Results for crystals that contain nitrogen: minimum direct gaps

For 10 crystals that contain nitrogen, I calculated the minimum direct gaps with r2SCAN as implemented in GPAW. The results are collected in the following table. The structures used here are those obtained from an earlier relaxation with r2SCAN+rVV10. The mean atomic mass in the table is not a result of the calculations but follows directly from the chemical formula.

```
crystal	structure	minimum direct gap (eV)	mean atomic mass (u)
AlBN2	P-62m	3.264	16.45
BN	P-6m2	5.085	12.41
GaBN2	P-62m	2.870	27.14
GaN	P-6m2	2.292	41.87
InBN2	Aem2	2.407	38.41
Al6AsN5	R32	1.103	25.57
BN	zinc blende	9.568	12.41
BN	Fmm2	5.169	12.41
B6AsN5	R32	2.077	17.48
Ga6AsN5	R32	0.459	46.94
```

I obtain the largest minimum direct gap for BN (zinc blende), with 9.568 eV, and the smallest for Ga6AsN5, with 0.459 eV. The mean atomic mass and the minimum direct gap mostly move in opposite directions in this table: a higher mean atomic mass usually goes with a smaller minimum direct gap. The tendency does not hold for GaBN2 and B6AsN5. The mean atomic mass of GaBN2 is higher (27.14 u, against 17.48 u for B6AsN5). Its minimum direct gap is larger (2.870 eV, against 2.077 eV). Another exception concerns GaN and Al6AsN5. Although the mean atomic mass of GaN is higher (41.87 u compared with 25.57 u), its minimum direct gap (2.292 eV) is larger than that of Al6AsN5 (1.103 eV). For the series B6AsN5 2.077 eV, Al6AsN5 1.103 eV, Ga6AsN5 0.459 eV, in which a single element moves down its group, I find a minimum direct gap that decreases at each step. The 3 crystals that contain arsenic have a mean minimum direct gap of 1.213 eV, compared with 4.379 eV for the others.